# Calculated bulk modulus, transverse speed of sound and longitudinal speed of sound of crystals that contain gallium

The table below lists the bulk modulus, transverse speed of sound and longitudinal speed of sound of 7 crystals that contain gallium, as I calculated them with PET-OMAD-S in UPET. I did not calculate the mean atomic mass. It follows directly from the formula of each crystal.

```json
[
  {"crystal": "GaHgSbTe (R3m)", "bulk modulus (GPa)": 43, "transverse speed of sound (km/s)": 1.6, "longitudinal speed of sound (km/s)": 3.138, "mean atomic mass (u)": 129.9},
  {"crystal": "Ga2CuAgSe4 (Aem2)", "bulk modulus (GPa)": 60, "transverse speed of sound (km/s)": 1.9, "longitudinal speed of sound (km/s)": 3.950, "mean atomic mass (u)": 78.3},
  {"crystal": "Sc2GaAg (P4/mmm)", "bulk modulus (GPa)": 84, "transverse speed of sound (km/s)": 2.4, "longitudinal speed of sound (km/s)": 4.685, "mean atomic mass (u)": 66.9},
  {"crystal": "Ga2Tl2Te3Se (Cmmm)", "bulk modulus (GPa)": 27, "transverse speed of sound (km/s)": 1.4, "longitudinal speed of sound (km/s)": 2.498, "mean atomic mass (u)": 126.2},
  {"crystal": "Ga5InAs4N2 (Pm)", "bulk modulus (GPa)": 82, "transverse speed of sound (km/s)": 2.8, "longitudinal speed of sound (km/s)": 4.956, "mean atomic mass (u)": 65.9},
  {"crystal": "GaIn3As3P (R3m)", "bulk modulus (GPa)": 58, "transverse speed of sound (km/s)": 2.3, "longitudinal speed of sound (km/s)": 4.226, "mean atomic mass (u)": 83.7},
  {"crystal": "Al2Ga2SbAs3 (Pmm2)", "bulk modulus (GPa)": 61, "transverse speed of sound (km/s)": 2.7, "longitudinal speed of sound (km/s)": 4.800, "mean atomic mass (u)": 67.5}
]
```

The bulk modulus of Sc2GaAg, 84 GPa, is the highest in the table, and that of Ga2Tl2Te3Se, 27 GPa, is the lowest. I find that a higher mean atomic mass usually goes with a lower bulk modulus here. The tendency does not hold for GaHgSbTe and Ga2Tl2Te3Se. The mean atomic mass of GaHgSbTe is higher (129.9 u against 126.2 u), but its bulk modulus (43 GPa) is higher than that of Ga2Tl2Te3Se (27 GPa).